Iridium vacancies in crystals that contain oxygen: computed maximum shift of a host atom and density of states near the Fermi level

Listed below are the maximum shift of a host atom and density of states near the Fermi level of 6 iridium vacancies in crystals that contain oxygen. The values were calculated with VASP at the r2SCAN level.

| crystal | crystal structure | defect | max. shift of a host atom (Å) | DOS within 0.4 eV of the Fermi level (states/eV per atom) |
|---|---|---|---|---|
| Ba2IrO4 | I4/mmm | Ir vacancy, cell of 34 atoms | 0.36 | 0.57 |
| TiIr2WO8 | Cmm2 | Ir vacancy (site 2 of 2), cell of 23 atoms | 0.31 | 0.38 |
| Ir2RuWO8 | Cmm2 | Ir vacancy (site 2 of 2), cell of 23 atoms | 0.27 | 0.43 |
| IrRuO4 | P-42_1m | Ir vacancy, cell of 23 atoms | 0.23 | 0.54 |
| TiIrO4 | P-42_1m | Ir vacancy, cell of 23 atoms | 0.19 | 0.46 |
| IrO2 | P4_2/mnm | Ir vacancy, cell of 23 atoms | 0.14 | 0.53 |

A clear connection between maximum shift of a host atom and density of states near the Fermi level cannot be established from these data.